The following table gives calculated volume per atom and density for 13 crystals of space group C2/c. The calculations used PBEsol and were carried out with GPAW. The mean atomic mass is not a calculated result. It follows directly from the chemical formula.

| crystal | volume per atom (Å³) | mean atomic mass (u) | density (g/cm³) |
|---|---|---|---|
| FeSO4F | 11.997 | 24 | 3.38 |
| Ge2SnO6 | 13.459 | 40 | 4.93 |
| CuAu2 | 15.540 | 152 | 16.30 |
| LiSbS2 | 19.730 | 48 | 4.06 |
| ScInSi2O7 | 11.812 | 30 | 4.19 |
| Bi2Te3 | 33.061 | 160 | 8.04 |
| MgSiO3 | 10.920 | 20 | 3.05 |
| Al2Ga | 16.695 | 41 | 4.10 |
| MoP4 | 15.960 | 44 | 4.57 |
| FeTeO4F | 13.943 | 38 | 4.53 |
| CsLuC2O6 | 15.040 | 43 | 4.72 |
| KFeTe2 | 30.599 | 88 | 4.75 |
| SbO2 | 12.702 | 51 | 6.70 |

Across the table, the mean atomic mass mostly rises with the density, though not in every case. Ge2SnO6 and LiSbS2 run against the tendency: with a density of 4.93 g/cm³ against 4.06 g/cm³, Ge2SnO6 has the higher density, whereas its mean atomic mass, 40 u against 48 u, is lower. Compared with Ge2SnO6, LiSbS2 has heavier atoms, yet a lower density. The explanation is its volume per atom of 19.730 Å³, which exceeds the 13.459 Å³ of Ge2SnO6. Another exception is found for FeTeO4F and Al2Ga. Of the two, FeTeO4F has the higher density, at 4.53 g/cm³ against 4.10 g/cm³, while its mean atomic mass (38 u) is lower than that of Al2Ga (41 u). The volume per atom of Al2Ga is 16.695 Å³, compared with 13.943 Å³ for FeTeO4F. This difference outweighs the heavier atoms of Al2Ga, which is why Al2Ga is the less dense crystal.